Point defects in crystals that contain oxygen: maximum atomic spin moment and gap between filled and empty levels

Calculations with PBEsol in VASP supply the maximum atomic spin moment and gap between filled and empty levels of 17 point defects in crystals that contain oxygen, and these values make up the table below.

```
crystal       crystal structure                                      defect  max. spin moment of an atom (μB)  gap between filled and empty levels (eV)
FeBO3                      R-3c                 B vacancy, cell of 39 atoms                             3.776                                     0.184
LuAl3O6                      R3                  Ge-doped, cell of 40 atoms                             0.326                                     0.245
Zn3CdSn2O8                   Pm  Zn vacancy (site 1 of 3), cell of 27 atoms                             0.000                                     0.000
GeO2                     P3_121                   V-doped, cell of 27 atoms                             0.865                                     0.020
Al2O3                      Pbcn                  Cd-doped, cell of 40 atoms                             0.174                                     0.000
Mg4ZnO5                    C2/m                                      25% Li                             0.271                                     0.000
MgWO4                      P2/c                                      25% Cu                             0.617                                     0.000
Ga2O3                      C2/m                  Fe-doped, cell of 40 atoms                             4.001                                     0.919
FePO3                       R3m                 P vacancy, cell of 39 atoms                             3.765                                     0.000
Zn3CdO4                      Pm                  Cu-doped, cell of 32 atoms                             0.578                                     0.000
YNbO4                      C2/c                                     6.25% N                             0.463                                     0.475
HfO2                     Pca2_1                                    12.5% Nb                             0.687                                     0.000
Ta2O5                      C2/m                   N-doped, cell of 28 atoms                             0.499                                     0.965
TiSiN2O                      Cc                                    16.7% Cl                             0.398                                     0.117
Li5TaO5                    C2/m                  Hf-doped, cell of 66 atoms                             0.128                                     0.000
Li4H8Br3ClO4                 Pm                                      25% Ni                             0.893                                     0.000
CaFeP2O7                    P-1                  Ge-doped, cell of 44 atoms                             3.749                                     0.000
```

The largest maximum atomic spin moment in the table belongs to Fe-doped Ga2O3 (4.001 μB), the smallest to the Zn vacancy in Zn3CdSn2O8 (0.000 μB). No clear tendency links the gap between filled and empty levels with the maximum atomic spin moment in this set of crystals.